# Calculated band gaps for crystals that contain selenium

The table below lists the band gaps of 6 crystals that contain selenium, calculated with PW91 in GPAW. Before these calculations, all structures had already been relaxed with PBEsol. The mean atomic mass was not a result of the calculations. It follows from the formula.

| crystal | band gap (eV) | mean atomic mass (u) |
|---|---|---|
| Bi2Se (P-3m1) | 0.000 | 165.6 |
| Zn2TeSe (P3m1) | 0.570 | 84.3 |
| ZrHfTi2Se8 (Pmm2) | 0.000 | 83.1 |
| Cu2GeSe3 (Cc) | 0.000 | 72.8 |
| SiSe2 (I-42d) | 2.324 | 62.0 |
| Li2Se (antifluorite) | 2.959 | 31.0 |

As a tendency, a larger band gap went with a lower mean atomic mass in this table. Comparing Zn2TeSe with Cu2GeSe3 gave an exception. Zn2TeSe had a larger band gap, 0.570 eV against 0.000 eV, and still a mean atomic mass that was higher, 84.3 u against 72.8 u.

As a rule, PW91 band gaps are smaller than measured ones.